# Crystals of space group P6_3/mmc that contain germanium: density of states near the Fermi level, transverse speed of sound and longitudinal speed of sound

For 8 crystals of space group P6_3/mmc that contain germanium, the density of states near the Fermi level, transverse speed of sound and longitudinal speed of sound given below were calculated at the PBEsol level using the unnamed plane-wave code.

```
crystal  DOS within 0.2 eV of the Fermi level (states/eV per atom)  transverse speed of sound (km/s)  longitudinal speed of sound (km/s)
LiAuGe                                                       0.280                             1.580                               3.419
MnPtGe                                                       0.592                             1.765                               4.051
LiAgGe                                                       0.295                             1.850                               3.921
LaInGe                                                       0.313                             2.160                               3.902
Ti2InGe                                                      0.625                             2.738                               5.025
Sc2Ge                                                        1.329                             2.899                               5.439
YMgGe                                                        0.464                             3.082                               5.171
MgScGe                                                       0.462                             3.417                               5.772
```

The highest transverse speed of sound in the table belongs to MgScGe (3.417 km/s). The lowest belongs to LiAuGe (1.580 km/s). In general, the longitudinal speed of sound is higher where the transverse speed of sound is higher, although the trend is not strict. LaInGe and MnPtGe run against this tendency. The transverse speed of sound of LaInGe is higher (2.160 km/s against 1.765 km/s), yet its longitudinal speed of sound is lower (3.902 km/s against 4.051 km/s).